Results for films with (110) faces that contain arsenic: surface energy and mean nearest-neighbour distance

Calculated surface energy and mean nearest-neighbour distance for 8 films with (110) faces that contain arsenic are given in the table. The calculations used PET-OMat-S as implemented in UPET.

<table>
<tr><th>crystal</th><th>crystal structure</th><th>film</th><th>surface energy (J/m²)</th><th>mean nearest-neighbour distance (Å)</th></tr>
<tr><td>Al2AsP(110)</td><td>Pmn2_1</td><td>10.2 Å</td><td>0.690</td><td>2.369</td></tr>
<tr><td>In3AsP2(110)</td><td>P4mm</td><td>5.6 Å</td><td>0.282</td><td>2.578</td></tr>
<tr><td>Li3As(110)</td><td>Fm-3m</td><td>19.5 Å</td><td>0.655</td><td>2.587</td></tr>
<tr><td>NiSiAs(110)</td><td>half-Heusler</td><td>3.9 Å</td><td>0.671</td><td>2.308</td></tr>
<tr><td>Zr2AsN(110)</td><td>P4/mmm</td><td>7.6 Å</td><td>-0.069</td><td>2.356</td></tr>
<tr><td>CoCuAs4(110)</td><td>P-1</td><td>5.8 Å</td><td>0.381</td><td>2.313</td></tr>
<tr><td>Ga2AsP(110)</td><td>I-42d</td><td>9.8 Å</td><td>0.635</td><td>2.396</td></tr>
<tr><td>MoAs2(110)</td><td>C2/m</td><td>9.1 Å</td><td>1.047</td><td>2.554</td></tr>
</table>

Of the crystals listed, Li3As(110) has the largest mean nearest-neighbour distance, at 2.587 Å, while NiSiAs(110) has the smallest, at 2.308 Å. Within this table, knowing the mean nearest-neighbour distance of a crystal tells one little about its surface energy.